A survey of point defects in crystals that contain selenium: computed density of states near the Fermi level and outward shift of the neighbours

Calculations with Quantum ESPRESSO 7.5 at the rev-vdW-DF2 level supply the density of states near the Fermi level and outward shift of the neighbours of the 13 point defects in crystals that contain selenium assembled in the table.

| crystal | crystal structure | defect | DOS within 0.4 eV of the Fermi level (states/eV per atom) | mean outward shift of neighbours (Å) |
|---|---|---|---|---|
| NbMoTe2Se2 | P-6m2 | Mo-on-Te antisite, cell of 24 atoms | 0.569 | -0.19 |
| TaWSe4 | P-6m2 | W-on-Se antisite (next to 3 W), cell of 24 atoms | 0.519 | -0.19 |
| NbW3Se7S | P3m1 | Se vacancy (site 6 of 7), cell of 35 atoms | 0.236 | -0.07 |
| TiWSe4 | P-6m2 | Se vacancy (next to 3 W), cell of 23 atoms | 0.391 | -0.06 |
| NbWTe2Se2 | P3m1 | Se-on-Te antisite (next to 3 W), cell of 24 atoms | 0.458 | -0.04 |
| ZrPtSe3S | P3m1 | Zr vacancy, cell of 23 atoms | 0.438 | -0.03 |
| TiWTe2Se2 | P-6m2 | W-on-Ti antisite, cell of 24 atoms | 0.488 | -0.02 |
| NbMoSe2S2 | P-6m2 | Mo vacancy, cell of 23 atoms | 0.712 | -0.01 |
| NbW3SeS7 | P3m1 | W vacancy (site 1 of 3), cell of 35 atoms | 0.376 | -0.01 |
| NbW2MoSe8 | P-6m2 | Mo-on-W antisite, cell of 36 atoms | 0.254 | 0.00 |
| NbMoSe4 | P-6m2 | Nb vacancy, cell of 23 atoms | 0.295 | 0.01 |
| NbMoTeSe3 | P3m1 | Mo vacancy, cell of 23 atoms | 0.856 | 0.02 |
| HfMoTeSe3 | P3m1 | Se-on-Hf antisite, cell of 24 atoms | 0.285 | 0.11 |

Within this table, the outward shift of the neighbours and the density of states near the Fermi level show no clear relation to each other.